We calculated the mean nearest-neighbour distance and formation energy of 8 crystals of space group Pm with PBEsol. The runs were done in VASP 6.6.1. The table below collects the results. The calculations do not produce the mean atomic mass. We obtain it from the formula of each crystal.

\begin{tabular}{lrrr}
\hline
crystal & mean nearest-neighbour distance (Å) & mean atomic mass (u) & formation energy (eV/atom) \\
\hline
MgGeO2 & 1.907 & 32.23 & -1.801 \\
Ta8CN7 & 2.044 & 97.35 & -0.811 \\
Al4CoNiPt2 & 2.447 & 76.96 & -0.778 \\
Ni4SiSn3 & 2.418 & 77.37 & -0.307 \\
AlGaIn2As3P & 2.454 & 72.76 & -0.283 \\
CuAgPdSn & 2.727 & 99.14 & -0.199 \\
In6SbAsP4 & 2.573 & 84.12 & -0.156 \\
Si2Sn & 2.436 & 58.29 & 0.126 \\
\hline
\end{tabular}

A higher formation energy usually goes with a larger mean nearest-neighbour distance in this set. Compare Si2Sn with AlGaIn2As3P. The formation energy is higher for Si2Sn (0.126 eV/atom against -0.283 eV/atom). The mean nearest-neighbour distance is smaller for Si2Sn (2.436 Å against 2.454 Å).